Computed minimum direct gap and layer spacing of sheets that contain calcium

Below are the minimum direct gap and layer spacing of 6 sheets that contain calcium. All values come from PBE+D3(BJ) calculations run in GPAW.

<table>
<tr><th>crystal</th><th>form</th><th>minimum direct gap (eV)</th><th>layer spacing (Å)</th></tr>
<tr><td>CaCdBr4</td><td>2 layers</td><td>3.3</td><td>6.34</td></tr>
<tr><td>CaMg2I6</td><td>2 layers</td><td>3.6</td><td>6.89</td></tr>
<tr><td>CaCdCl4</td><td>2 layers</td><td>4.0</td><td>5.84</td></tr>
<tr><td>CaMgCl4</td><td>2 layers</td><td>5.4</td><td>5.84</td></tr>
<tr><td>CaMg2Cl6</td><td>2 layers</td><td>5.5</td><td>5.87</td></tr>
<tr><td>CaCl2</td><td>parallel, Cl over Ca</td><td>5.9</td><td>5.70</td></tr>
</table>

The layer spacing mostly decreases as the minimum direct gap increases, with some exceptions. Compare CaMg2Cl6 and CaCdCl4: the minimum direct gap is 5.5 eV for CaMg2Cl6 and 4.0 eV for CaCdCl4, so CaMg2Cl6 has the larger minimum direct gap. Its layer spacing is nevertheless larger, at 5.87 Å against 5.84 Å.